## Crystals of space group Pmmm and their calculated density, volume per atom and Fermi velocity

We calculated the density, volume per atom and Fermi velocity of 9 crystals of space group Pmmm using PBE as implemented in GPAW 26.7.0, and the results are collected in the following table.

| crystal | density (g/cm³) | volume per atom (Å³) | mean Fermi velocity (×10⁵ m/s) |
|---|---|---|---|
| NbCoNiIr | 12.611 | 13.26 | 3.0 |
| Ni2AuIr | 15.376 | 13.68 | 2.1 |
| TiAlCoNi | 6.324 | 12.63 | 3.1 |
| CoNiW2 | 15.176 | 13.28 | 3.7 |
| CoCuPt2 | 15.494 | 13.74 | 3.4 |
| MnPdPtRu | 13.168 | 14.42 | 3.3 |
| ScNbH2 | 5.019 | 11.57 | 3.2 |
| MnCoNiPd | 9.120 | 12.70 | 2.6 |
| NbAlCoNi | 7.405 | 13.32 | 3.3 |

The density is highest for CoCuPt2 (15.494 g/cm³) and lowest for ScNbH2 (5.019 g/cm³). A higher density is mostly found in crystals whose volume per atom is also larger. This trend does not hold for every pair, however. Of MnPdPtRu and Ni2AuIr, MnPdPtRu has the larger volume per atom (14.42 Å³ against 13.68 Å³), yet its density (13.168 g/cm³) is lower than that of Ni2AuIr (15.376 g/cm³). Dividing the mean atomic mass by the volume per atom gives the density. When these are expressed in u and Å³, respectively, multiplication by 1.6605 gives the value in g/cm³. NbCoNiIr and NbAlCoNi are almost equal in volume per atom, at 13.26 Å³ and 13.32 Å³, but their densities of 12.611 g/cm³ and 7.405 g/cm³ are clearly distinct. For the 3 crystals that contain niobium, the mean density amounts to 8.345 g/cm³, whereas the other crystals have a mean of 12.443 g/cm³.